**Densities of states near the Fermi level for a set of crystals of space group R-3m that contain tin**

Listed below are 12 crystals of space group R-3m that contain tin together with their densities of states near the Fermi level, as calculated in GPAW 26.7.0 at the PBE level. Note for reference: the atomic positions and cells were relaxed with PBEsol before these calculations were run. The column of mean atomic masses needs no calculation, since it comes straight from the formula.

```
crystal     mean atomic mass (u)  DOS within 0.2 eV of the Fermi level (states/eV per atom)
NbSnH4                      35.9                                                       0.41
TiSnC2                      47.6                                                       0.21
NaSnS2                      51.5                                                       0.53
Ni4CuPdSn2                  80.3                                                       0.55
Co3Sn2Se2                   81.7                                                       0.53
NiSn                        88.7                                                       0.73
Ni4CuAuSn2                  91.6                                                       0.51
Co3Sn2Te2                   95.6                                                       0.77
NiSnTe2                    108.2                                                       0.65
ZnSnTe2                    109.8                                                       0.32
AgSn                       113.3                                                       0.33
SnPb                       163.0                                                       0.52
```

The mean atomic mass and the density of states near the Fermi level show no obvious connection across these crystals. With mean atomic masses of 108.2 u and 109.8 u, NiSnTe2 and ZnSnTe2 are close in this respect, yet the density of states near the Fermi level is 0.65 states/eV per atom for the one and 0.32 states/eV per atom for the other.